Listed are 9 crystals that contain scandium together with their effective hole mass and minimum direct gap. The numbers come from calculations with PBE, run in SIESTA. Structures were relaxed with PBEsol first, and the properties were then calculated on those fixed structures with a different method. The mean atomic mass column is derived from the formula and is not a computed property.

| crystal | structure | hole mass (mₑ) | mean atomic mass (u) | minimum direct gap (eV) |
|---|---|---|---|---|
| Rb2ScAgCl6 | P4/mmm | 0.804 | 54 | 2.2 |
| Sc2AlBiO6 | Cm | 1.176 | 42 | 2.3 |
| LaYSc2O6 | R32 | 0.809 | 41 | 4.0 |
| YSc4InN6 | Cm | 0.631 | 39 | 1.0 |
| Sc5InN6 | C2/m | 0.477 | 35 | 1.2 |
| Sc3AlInN5 | I4mm | 0.342 | 35 | 0.3 |
| Sc2Al2InN5 | R3m | 0.628 | 33 | 1.7 |
| ScAlGa2O6 | R3 | 2.071 | 31 | 3.8 |
| Sc3Al5N8 | Cm | 2.646 | 24 | 3.4 |

The minimum direct gap spans a range from 0.3 eV for Sc3AlInN5 up to 4.0 eV for LaYSc2O6, which mark the smallest and largest values in the set. There is a general tendency for a larger effective hole mass to go with a larger minimum direct gap. Do not expect it to hold for every pair. A case that breaks the pattern is Sc3Al5N8. Its effective hole mass of 2.646 mₑ is larger than the 0.809 mₑ of LaYSc2O6, and yet its minimum direct gap, at 3.4 eV, is smaller than the 4.0 eV of LaYSc2O6. Whether a crystal in this list can be made is a separate question that such calculations do not answer, and some exist only on paper.